For 9 sheets that contain selenium I calculated the ionisation energy and mean nearest-neighbour distance with rVV10, using VASP 6.6.1. The results are in the table.

| crystal | form | ionisation energy (eV) | mean nearest-neighbour distance (Å) |
|---|---|---|---|
| Hf4SeS7 | single layer | 6.4 | 2.5750 |
| Zr2SeS3 | single layer | 6.2 | 2.6050 |
| Hf2SeS3 | 3 layers | 6.1 | 2.5858 |
| HfSe2 | 4 layers | 5.7 | 2.7076 |
| AsSe2 | single layer | 5.3 | 2.4266 |
| MoSe2 | 4 layers | 5.1 | 2.5738 |
| PtSe2 | 3 layers | 5.0 | 2.5697 |
| SbSe2 | 2 layers | 5.0 | 2.5723 |
| WTeSe | 2 layers | 4.3 | 2.6514 |

In terms of ionisation energy, Hf4SeS7 was at the top with 6.4 eV and WTeSe at the bottom with 4.3 eV. In this table the ionisation energy and the mean nearest-neighbour distance showed no clear relation. The 3 crystals that contain sulfur had a mean ionisation energy of 6.2 eV, against 5.1 eV for the rest.